### Table of work function and density of states near the Fermi level: films that contain ruthenium

The work function and density of states near the Fermi level of 11 films that contain ruthenium were computed with CP2K, using PBEsol, and are shown in the following table. Structural relaxation was done beforehand, with PBE.

| crystal | crystal structure | film | work function (eV) | DOS within 0.2 eV of the Fermi level (states/eV per atom) |
|---|---|---|---|---|
| Ti3Ta3Cu2Ru4(10-10) | P-3m1 | 11.4 Å | 4.0 | 0.698 |
| AlRuW(11-20) | P3m1 | 4.2 Å | 4.1 | 0.967 |
| ScHfRu2(110) | P4/mmm | 4.6 Å | 4.3 | 1.063 |
| NiPdRuSi6(100) | I4mm | 3.9 Å | 4.5 | 0.524 |
| TaNbRu2(110) | P4/mmm | 4.3 Å | 4.6 | 1.029 |
| IrRu(11-20) | WC type | 6.8 Å | 4.8 | 1.459 |
| Ru2SbP(100) | Pmn2_1 | 6.3 Å | 4.8 | 0.589 |
| Ni2RuSi6(100) | I4/mmm | 7.8 Å | 4.9 | 0.430 |
| RuRe(10-10) | P-3m1 | 7.1 Å | 4.9 | 0.952 |
| Al3Ru5Si2(110) | – | 11 Å, Si at the surface | 5.1 | 0.754 |
| RhRu3(001) | Cmcm | 6.5 Å | 5.3 | 1.269 |

The largest work function in the table belongs to RhRu3(001), at 5.3 eV. The smallest belongs to Ti3Ta3Cu2Ru4(10-10), at 4.0 eV. Sorting the crystals by density of states near the Fermi level does not bring the work function into any recognisable order.